## Crystals of space group R3m: Young's modulus, minimum optical phonon frequency and Debye temperature

This data set holds 7 crystals of space group R3m with their Young's modulus, minimum optical phonon frequency and Debye temperature, all calculated with PET-OMAD-S using UPET.

| crystal | Young's modulus (GPa) | min. optical phonon at Γ (cm⁻¹) | elastic Debye temperature (K) |
|---|---|---|---|
| Ge11Pb3 | 57.90 | 19.1 | 208.36 |
| Ga2CS | 141.80 | 100.5 | 452.84 |
| CdSnBiAs | 32.42 | 30.7 | 141.20 |
| TiCdAs2 | 32.82 | 55.9 | 175.16 |
| ZnIn4As4S | 62.98 | 30.1 | 236.74 |
| CuSiAsS | 98.16 | 66.0 | 366.60 |
| Ga2In2AsN3 | 105.89 | 47.7 | 331.90 |

Of all entries, Ga2CS had the highest Young's modulus, at 141.80 GPa, and CdSnBiAs the lowest, at 32.42 GPa. Where the Debye temperature was higher, the Young's modulus was mostly higher too. Not every pair followed it. CuSiAsS had a higher Debye temperature than Ga2In2AsN3 (366.60 K against 331.90 K), but a Young's modulus of 98.16 GPa, which was lower than the 105.89 GPa of Ga2In2AsN3. Of the crystals in the table, 3 contain sulfur. Their mean Young's modulus was 100.98 GPa, against 57.26 GPa for the others.